### Calculated values of density of states at the Fermi level, Fermi velocity and net spin moment per atom for crystals of three elements

Using the unnamed code, we computed the density of states at the Fermi level, Fermi velocity and net spin moment per atom of 7 crystals of three elements at the rVV10 level. The results are listed in the table.

```
crystal  structure  DOS at the Fermi level (states/eV per atom)  mean Fermi velocity (×10⁵ m/s)  net moment per atom (μB)
VBN2         P-6m2                                        0.513                           2.783                     0.395
CrBN2        P-6m2                                        0.481                           1.568                     0.266
Mn2PCl        P3m1                                        0.389                           2.065                     0.066
Mn2PBr        P3m1                                        0.494                           1.891                     0.049
Mn2PI         P3m1                                        0.494                           1.696                     0.011
Mn2SbBr       P3m1                                        0.577                           1.390                     0.004
Mn2AsBr       P3m1                                        0.405                           1.332                     0.001
```

- The net spin moment per atom and the Fermi velocity are positively correlated: where the net spin moment per atom is larger, the Fermi velocity is usually higher too.
- This trend is not without exceptions. CrBN2 has a larger net spin moment per atom than Mn2PBr (0.266 μB against 0.049 μB), yet its Fermi velocity is lower (1.568 ×10⁵ m/s against 1.891 ×10⁵ m/s).
- With a Fermi velocity of 2.783 ×10⁵ m/s, VBN2 stands at the upper end of the range, while Mn2AsBr, at 1.332 ×10⁵ m/s, marks the lower end.
- The steps down the group in the series Mn2PBr 1.891 ×10⁵ m/s, Mn2AsBr 1.332 ×10⁵ m/s, Mn2SbBr 1.390 ×10⁵ m/s do not produce a uniform change in the Fermi velocity.